Calculated longitudinal speed of sound and elastic constant C11 of crystals of space group P4/mmm

Below, 17 crystals of space group P4/mmm are listed together with their longitudinal speed of sound and elastic constant C11, which were obtained from LDA calculations in the unnamed plane-wave code.

\begin{tabular}{lrr}
\hline
crystal & longitudinal speed of sound (km/s) & C11 (GPa) \\
\hline
Ba2TiRuO6 & 7.12 & 349 \\
TiRuPb2O6 & 5.98 & 319 \\
ScTiN2 & 10.30 & 526 \\
LiNiCu2 & 5.29 & 183 \\
TiInN2 & 7.24 & 441 \\
FeNiPt2 & 5.04 & 381 \\
Mn4FeCo3 & 6.66 & 328 \\
CaTi2PbO6 & 7.40 & 372 \\
ZrTiN2 & 8.96 & 523 \\
CdAg & 3.68 & 138 \\
Mn4Co3Ni & 6.45 & 318 \\
CaSn2PbO6 & 6.30 & 336 \\
Ca2TiRuO6 & 8.35 & 326 \\
Sc2AlCo & 5.98 & 152 \\
TlAg & 2.46 & 75 \\
SrCaSn2O6 & 7.07 & 344 \\
Mn4Co3Pt & 5.53 & 281 \\
\hline
\end{tabular}

Crystals with a higher longitudinal speed of sound tend to have a higher elastic constant C11 as well. An exception is found in Mn4Co3Ni and FeNiPt2: the longitudinal speed of sound of Mn4Co3Ni is higher (6.45 km/s against 5.04 km/s), yet its elastic constant C11 is lower (318 GPa against 381 GPa).

For the 3 entries that contain nitrogen, the mean longitudinal speed of sound comes to 8.83 km/s. The other entries give a mean of 5.95 km/s. The longitudinal speed of sound ranges from 2.46 km/s for TlAg to 10.30 km/s for ScTiN2.